## Calculated effective electron mass and band gap for crystals that contain zinc

The table below lists the effective electron mass and band gap of 10 crystals that contain zinc, calculated with PBEsol+U in VASP. The crystal structures had been relaxed with PBEsol beforehand. Unlike the other columns, the mean atomic mass is derived from the formula alone and not from the calculations.

<table>
<tr><th>crystal</th><th>structure</th><th>electron mass (mₑ)</th><th>mean atomic mass (u)</th><th>band gap (eV)</th></tr>
<tr><td>Zn2Sn2AsP3</td><td>C2</td><td>0.06</td><td>67</td><td>0.7</td></tr>
<tr><td>Zn5Te4Se</td><td>I-4</td><td>0.10</td><td>92</td><td>1.4</td></tr>
<tr><td>MgZnCd2Te2Se2</td><td>P1</td><td>0.10</td><td>91</td><td>1.1</td></tr>
<tr><td>ZnCd3SeS3</td><td>R3m</td><td>0.12</td><td>72</td><td>1.1</td></tr>
<tr><td>Zn4Te2SeS</td><td>Amm2</td><td>0.13</td><td>78</td><td>0.8</td></tr>
<tr><td>MgZn2CdSn2O8</td><td>C2/m</td><td>0.18</td><td>45</td><td>0.5</td></tr>
<tr><td>MgZn2CdS4</td><td>P3m1</td><td>0.19</td><td>49</td><td>1.8</td></tr>
<tr><td>Zn2AlIn3O8</td><td>R-3m</td><td>0.22</td><td>45</td><td>1.7</td></tr>
<tr><td>Zn2AlGa3O8</td><td>R-3m</td><td>0.27</td><td>35</td><td>3.0</td></tr>
<tr><td>Sc3Zn2AlO8</td><td>R-3m</td><td>0.39</td><td>30</td><td>3.4</td></tr>
</table>

- In general, the effective electron mass is larger where the band gap is larger.
- The trend does not hold for all pairs. The band gap of Zn5Te4Se is larger than that of MgZn2CdSn2O8 (1.4 eV against 0.5 eV), but its effective electron mass is smaller (0.10 mₑ against 0.18 mₑ).
- Separating out the 3 crystals that contain aluminium gives a mean band gap of 2.7 eV for this subset and 1.1 eV for the others.
- The crystals Sc3Zn2AlO8 and MgZn2CdSn2O8 mark the two ends of the range in band gap, with 3.4 eV and 0.5 eV, respectively.